### Table of ionisation energy and band gap for films with (11-20) faces that contain sulfur

Calculations with PBEsol in GPAW 26.7.0 with local orbitals gave the ionisation energy and band gap listed here for 14 films with (11-20) faces that contain sulfur.

| crystal | crystal structure | film | ionisation energy (eV) | band gap (eV) |
|---|---|---|---|---|
| Ga2CS(11-20) | R3m | 8.8 Å | 4.97 | 0.737 |
| GaCuS2(11-20) | P3m1 | 5.6 Å | 5.13 | 0.776 |
| GeS(11-20) | R3m | 11.3 Å | 4.81 | 0.783 |
| GeSnSeS(11-20) | R3m | 4.0 Å | 4.76 | 1.088 |
| CdHgTeS(11-20) | P3m1 | 8.7 Å | 5.49 | 1.108 |
| Pb2SeS(11-20) | R-3m | 8.5 Å | 4.51 | 1.118 |
| Sn2SeS(11-20) | R-3m | 4.1 Å | 4.74 | 1.218 |
| MgCdTeS(11-20) | – | 8 Å, Te at the surface | 5.12 | 1.387 |
| ZnHgS2(11-20) | P3m1 | 7.9 Å | 5.96 | 1.557 |
| CdS(11-20) | wurtzite | 6.2 Å | 6.15 | 2.065 |
| MgCdSeS(11-20) | – | 8 Å, Se at the surface | 6.06 | 2.074 |
| Zn3SeS2(11-20) | P3m1 | 5.8 Å | 5.92 | 2.213 |
| MgCdS2(11-20) | P3m1 | 8.2 Å | 6.48 | 2.497 |
| ZnS(11-20) | wurtzite | 5.7 Å | 6.28 | 2.840 |

The highest ionisation energy in the table belongs to MgCdS2(11-20), at 6.48 eV, and the lowest to Pb2SeS(11-20), at 4.51 eV. Across the table, the ionisation energy tends to be higher in crystals whose band gap is larger. Compare Sn2SeS(11-20) and GaCuS2(11-20): the band gap is 1.218 eV for Sn2SeS(11-20) and 0.776 eV for GaCuS2(11-20), while the ionisation energy is 4.74 eV and 5.13 eV. So the crystal with the larger band gap here has the lower ionisation energy.